# Maximum atomic spin moment and energy above the bulk of sheets that contain iron

Using VASP and rVV10, the maximum atomic spin moment and energy above the bulk were calculated for 10 sheets that contain iron, as listed in the table below.

| crystal | form | max. spin moment of an atom (μB) | energy above the bulk (J/m²) |
|---|---|---|---|
| MnFePBr | 4 layers | 2.585 | 0.56 |
| MnFeP2Te6 | 2 layers | 3.007 | 0.46 |
| Fe2P2Se3S3 | 2 layers | 3.245 | 0.38 |
| TiFeI6 | 2 layers | 3.392 | 0.34 |
| FeClO | single layer | 3.414 | 0.31 |
| FeI2 | single layer | 3.383 | 0.30 |
| FeBr2 | single layer | 3.469 | 0.29 |
| CdFeBr4 | 2 layers | 3.471 | 0.28 |
| FeCl3 | 2 layers | 3.844 | 0.27 |
| MnFeCl4 | single layer | 4.433 | 0.27 |

Crystals with a larger maximum atomic spin moment mostly have a lower energy above the bulk. TiFeI6 does not fit this tendency. Its maximum atomic spin moment is larger than that of FeI2 (3.392 μB against 3.383 μB), yet its energy above the bulk is higher (0.34 J/m² against 0.30 J/m²). Splitting the table helps here: 3 crystals contain phosphorus, with a mean energy above the bulk of 0.47 J/m², against 0.29 J/m² for the others.